# Calculated density, density of states near the Fermi level and mean nearest-neighbour distance of crystals that contain nitrogen

For 7 crystals that contain nitrogen we calculated the density, density of states near the Fermi level and mean nearest-neighbour distance with r2SCAN in VASP 6.6.1, and the results are in the table below. The mean atomic mass is simply derived from the formula, so it does not depend on the calculations.

| crystal | structure | density (g/cm³) | mean atomic mass (u) | DOS within 0.2 eV of the Fermi level (states/eV per atom) | mean nearest-neighbour distance (Å) |
|---|---|---|---|---|---|
| Ta3W3N4 | P4mm | 16.34 | 115.04 | 0.27 | 2.1876 |
| TaN | WC type | 14.96 | 97.48 | 0.03 | 2.2291 |
| TaWMoN3 | Amm2 | 13.37 | 83.79 | 0.45 | 2.1840 |
| Hf2TiVN4 | P4mm | 10.09 | 63.98 | 0.49 | 2.0781 |
| NiSnN2 | P3m1 | 6.65 | 51.35 | 0.55 | 2.0059 |
| B2SbN | P3m1 | 5.39 | 39.35 | 0.21 | 1.7927 |
| B3SbN2 | P3m1 | 4.89 | 30.37 | 0.15 | 1.6975 |

If you sort the table by mean atomic mass, you get the same order as sorting by density, all the way through. Looking at the 3 crystals that contain tantalum, their density averages 14.89 g/cm³. The other crystals average 6.75 g/cm³. Ta3W3N4 comes out with the highest density, at 16.34 g/cm³, while B3SbN2 has the lowest density, at 4.89 g/cm³.